# Films with (11-20) faces: calculated work function and density of states near the Fermi level

Using the unnamed code with r2SCAN+SOC, work function and density of states near the Fermi level were calculated for 9 films with (11-20) faces. The table gives the results. Structures used here were first relaxed at the r2SCAN level.

```
crystal          crystal structure    film  work function (eV)  DOS within 0.2 eV of the Fermi level (states/eV per atom)
Sb3Te2(11-20)                 R-3m  10.5 Å                 4.8                                                       0.42
ThPd2H2(11-20)              P6/mmm   9.2 Å                 3.9                                                       0.44
LaAlSi2(11-20)               P-3m1   4.2 Å                 3.8                                                       0.46
Hf2AlN(11-20)             P6_3/mmc   7.9 Å                 3.3                                                       0.51
NbSi2(11-20)                P6_422   4.0 Å                 4.3                                                       0.55
Sc4GaPt3(11-20)               R-3m  11.6 Å                 3.8                                                       0.56
Ta2AlC(11-20)             P6_3/mmc   7.7 Å                 3.8                                                       0.56
ThAg2(11-20)                P6/mmm  12.0 Å                 3.7                                                       0.89
ThPb(11-20)                   R-3m   5.2 Å                 3.3                                                       0.92
```

A larger work function tends to come with a lower density of states near the Fermi level in this set. Sc4GaPt3(11-20) and Hf2AlN(11-20) go against this: Sc4GaPt3(11-20) has the larger work function (3.8 eV against 3.3 eV), yet its density of states near the Fermi level is higher, 0.56 states/eV per atom against 0.51 states/eV per atom.